**Crystals of three elements: formation energy and density**

The table below contains 8 crystals of three elements. For each of them it gives the formation energy and density, which were calculated with PBE using VASP 6.6.1.

<table>
<tr><th>crystal</th><th>structure</th><th>formation energy (eV/atom)</th><th>density (g/cm³)</th></tr>
<tr><td>GaIn3O6</td><td>R3</td><td>-1.60</td><td>6.826</td></tr>
<tr><td>CrCoO3</td><td>R3c</td><td>-1.50</td><td>5.706</td></tr>
<tr><td>Ti3TaO8</td><td>Cmmm</td><td>-2.98</td><td>5.650</td></tr>
<tr><td>In2AsP</td><td>Pmm2</td><td>-0.23</td><td>4.974</td></tr>
<tr><td>FePtSi4</td><td>R-3m</td><td>-0.40</td><td>6.943</td></tr>
<tr><td>Zr3Hf2N5</td><td>I4/mmm</td><td>-1.76</td><td>9.740</td></tr>
<tr><td>ZrHf2Se6</td><td>Immm</td><td>-0.97</td><td>7.238</td></tr>
<tr><td>Zn6GaSb</td><td>P-6m2</td><td>0.12</td><td>6.655</td></tr>
</table>

Zn6GaSb has the highest formation energy in this set, 0.12 eV/atom, while Ti3TaO8 has the lowest, -2.98 eV/atom. In this table, the density and the formation energy show no clear relation to each other. Although CrCoO3 and Ti3TaO8 are almost equal in density (5.706 g/cm³ against 5.650 g/cm³), the formation energy of CrCoO3 is -1.50 eV/atom and that of Ti3TaO8 is -2.98 eV/atom.